### Formation energies for a set of crystals of space group P3m1

Listed are 16 crystals of space group P3m1 together with their formation energies. The values were calculated in GPAW 26.7.0 with LDA. Unlike the other columns, the mean atomic mass is obtained from the formula alone and not from the calculations.

| crystal | formation energy (eV/atom) | mean atomic mass (u) |
|---|---|---|
| Si2Ge | 0.025 | 43 |
| NbCr2Al2MoC2 | −0.286 | 46 |
| Mg2Zn2TeS3 | −0.956 | 50 |
| GaInN2 | −0.388 | 53 |
| WMo3N4 | −0.799 | 66 |
| TaSn4SeS9 | −0.605 | 68 |
| HfNbN2 | −1.302 | 75 |
| TaNbMo2C2 | −0.408 | 82 |
| Cu2TeSe | −0.044 | 83 |
| Al2BiAs | −0.134 | 84 |
| Ga2InSbAs2 | −0.196 | 88 |
| Si3Ge5Pb3C | 0.441 | 90 |
| In4TeSeS2 | −0.467 | 91 |
| ZnHg2S3 | −0.457 | 94 |
| Cd5HgTe6 | −0.329 | 127 |
| CdHgTeSe | −0.289 | 130 |

The highest formation energy in the table belongs to Si3Ge5Pb3C (0.441 eV/atom), the lowest to HfNbN2 (−1.302 eV/atom). No consistent relation between the formation energy and the mean atomic mass can be seen in these data. A similar formation energy does not imply a similar mean atomic mass: NbCr2Al2MoC2 and CdHgTeSe, at −0.286 eV/atom and −0.289 eV/atom, have mean atomic mass values of 46 u and 130 u.